### Computed mean nearest-neighbour distance and minimum direct gap for crystals that contain sulfur

This table holds calculated mean nearest-neighbour distance and minimum direct gap for 10 crystals that contain sulfur, obtained with r2SCAN+D3(BJ) in GPAW 26.7.0. The mean atomic mass needed no calculation beyond the formula.

```
crystal,structure,mean nearest-neighbour distance (Å),mean atomic mass (u),minimum direct gap (eV)
HgS,P3_221,2.399,116.3,1.6
K2S,antifluorite,3.170,36.8,3.1
SiSnSe3S,P3m1,2.548,69.3,1.3
HfS2,CdI2 type,2.541,80.9,2.2
Si3GeS8,I-42m,2.155,34.4,1.8
WMoSe2S2,P-6m2,2.466,83.6,0.6
ZrSnS4,P3m1,2.564,56.4,2.0
BeS,zinc blende,2.102,20.5,6.2
BaS2,Cmce,2.473,67.2,2.3
WMoSe3S,P3m1,2.487,91.5,1.0
```

BeS had the largest minimum direct gap, 6.2 eV, and WMoSe2S2 the smallest, 0.6 eV. On the whole, the minimum direct gap fell as the mean atomic mass rose, though not in every case. This did not hold for BaS2 and Si3GeS8. BaS2 had a higher mean atomic mass (67.2 u, against 34.4 u for Si3GeS8), and yet its minimum direct gap was larger: 2.3 eV against 1.8 eV. Across the table, the 3 crystals that contain selenium had a mean minimum direct gap of 1.0 eV, and the others one of 2.7 eV.